### The change in volume per atom and distance to the site's neighbours of point defects in crystals that contain gallium

Each row of the table is one of 7 point defects in crystals that contain gallium, with its change in volume per atom and distance to the site's neighbours as obtained from LDA calculations in the unnamed plane-wave code.

```
crystal     crystal structure                      defect  change in volume (%)  mean distance to neighbours (Å)
Ga2InN3                  P3m1  Mg-doped, cell of 36 atoms                 -1.31                           2.0056
GaAlP2                  P-4m2                      10% Fe                 -0.79                           2.2350
ScAlGaInO6                 R3  Mg-doped, cell of 40 atoms                 -0.37                           2.0939
Ga2BP3                     Cc  Se-doped, cell of 36 atoms                  0.69                           2.1175
GaAlAs2                    Cm  Hg-doped, cell of 24 atoms                  1.60                           2.5601
K2Ga3                  I4/mmm                    16.7% Hg                  2.66                           2.8021
Y2Ga8Co                P4/mmm                    12.5% In                  3.62                           2.9824
```

At 3.62 %, the change in volume per atom of Y2Ga8Co with 12.5% In is the largest in this set, while Mg-doped Ga2InN3 has the smallest change in volume per atom, -1.31 %. In this table, a larger distance to the site's neighbours mostly goes along with a larger change in volume per atom. This does not hold for GaAlP2 with 10% Fe and Mg-doped ScAlGaInO6. Although GaAlP2 with 10% Fe has the larger distance to the site's neighbours of the two (2.2350 Å against 2.0939 Å), its change in volume per atom is smaller, at -0.79 % against -0.37 %.